For 11 crystals that contain nitrogen, we calculate the band gaps with HSEsol, running the calculations in VASP, and collect the results in the table below. We take the structures as relaxed with PBEsol and do not relax them again. The mean atomic mass does not come from the calculations. It follows directly from the chemical formula.

```
crystal	structure	mean atomic mass (u)	band gap (eV)
NaGeNO	Pca2_1	31.41	4.41
YAlGaN3	Cm	37.94	2.97
YAlN2	P3m1	35.98	2.88
CaLi4N2	I4_1/amd	13.69	2.29
Na3V6N11	P4bm	26.43	1.56
Y4Sc3AlN8	P2/m	39.35	0.97
YSc5N6	P2/m	33.14	0.78
AlGa3P3N	R3m	42.88	0.76
Al3Sb2N	P3m1	56.41	0.00
Ga3SbN2	I-4m2	59.82	0.00
GaIn2Sb2N	P3m1	92.81	0.00
```

Crystals with a larger band gap mostly have a lower mean atomic mass. Compare YAlGaN3 with Na3V6N11. The band gap is larger for YAlGaN3, 2.97 eV against 1.56 eV, and still the mean atomic mass of YAlGaN3 is higher: 37.94 u against 26.43 u. The 3 crystals that contain antimony have a mean band gap of 0.00 eV, while the others average 2.08 eV.